## Computed electron affinity and minimum direct gap of films that contain strontium

We consider 6 films that contain strontium. Their electron affinity and minimum direct gap were computed in CP2K 2026.2 at the PBE level and are listed below. A prior relaxation with r2SCAN provided the crystal structures.

| crystal | crystal structure | film | electron affinity (eV) | minimum direct gap (eV) |
|---|---|---|---|---|
| BaSrF4(100) | P4/nmm | 4.2 Å | 1.043 | 5.775 |
| SrHfO3(001) | Pnma | 11.5 Å | 1.976 | 3.715 |
| KSrCO3F(11-20) | P-6m2 | 13.1 Å | 1.779 | 3.624 |
| Sr2MgWO6(100) | I4/m | 5.6 Å | 2.073 | 2.804 |
| Sr3P4(010) | Fdd2 | 8.6 Å | 2.121 | 1.050 |
| SrAgAs(11-20) | P6_3/mmc | 8.9 Å | 3.433 | 0.226 |

The electron affinity spans a range from 1.043 eV for BaSrF4(100) to 3.433 eV for SrAgAs(11-20). The minimum direct gap and the electron affinity tend to move in opposite directions. Where the minimum direct gap is larger, the electron affinity is mostly smaller. SrHfO3(001) is an exception. Its minimum direct gap is larger than that of KSrCO3F(11-20) (3.715 eV against 3.624 eV). Yet its electron affinity, 1.976 eV, is larger than that of KSrCO3F(11-20), 1.779 eV.